Using VASP with rSCAN, formation energy and maximum zone-centre phonon frequency without LO shift were calculated for 8 crystals that contain nitrogen. The table gives the results.

```
crystal     structure  formation energy (eV/atom)  max. phonon at Γ, no LO shift (cm⁻¹)
AlN          wurtzite                       -1.71                                   747
ScAlN2         P4/mmm                       -1.67                                   655
YScN2          P4/mmm                       -2.04                                   535
ZrNF     half-Heusler                       -2.67                                   530
HfN         rock salt                       -2.01                                   505
InN       zinc blende                       -0.11                                   467
ScN         rock salt                       -2.23                                   319
InN         rock salt                        0.05                                   276
```

Within this set, the maximum zone-centre phonon frequency without LO shift cannot be read off from the formation energy. The formation energy ranges from -2.67 eV/atom for ZrNF to 0.05 eV/atom for InN (rock salt).